The following 15 crystals of space group R3 were calculated with PET-OMAD-S in UPET. The table gives their transverse speed of sound, elastic constant C33 and bulk modulus.

| crystal | transverse speed of sound (km/s) | C33 (GPa) | bulk modulus (GPa) |
|---|---|---|---|
| Mg2HfGeSe6 | 2.017 | 84 | 60.70 |
| Mg2TiGeSe6 | 2.089 | 82 | 61.03 |
| Li7TaO6 | 3.873 | 180 | 96.64 |
| Li7BiO6 | 3.651 | 149 | 81.87 |
| Nb3V3GaGe | 2.657 | 222 | 157.42 |
| Si13Sn | 4.070 | 159 | 82.74 |
| MgCdGe2O6 | 3.502 | 233 | 163.72 |
| Al2Ga3InN6 | 4.162 | 335 | 174.65 |
| MgZnGe2O6 | 3.750 | 263 | 174.64 |
| Co4Si3Ge | 3.808 | 363 | 214.13 |
| Na2ZrMoO6 | 3.514 | 183 | 112.75 |
| Mg2SiGeSe6 | 2.443 | 98 | 61.40 |
| CuAuSn2 | 1.591 | 151 | 85.20 |
| Al5InAsP5 | 3.506 | 150 | 77.19 |
| Ti3V3GaGe | 2.788 | 189 | 137.48 |

Crystals with a higher elastic constant C33 tend to have a higher bulk modulus as well, though not without exception. Mg2HfGeSe6 is an exception to this: its elastic constant C33 is higher than that of Mg2TiGeSe6 (84 GPa against 82 GPa), yet its bulk modulus is lower (60.70 GPa against 61.03 GPa).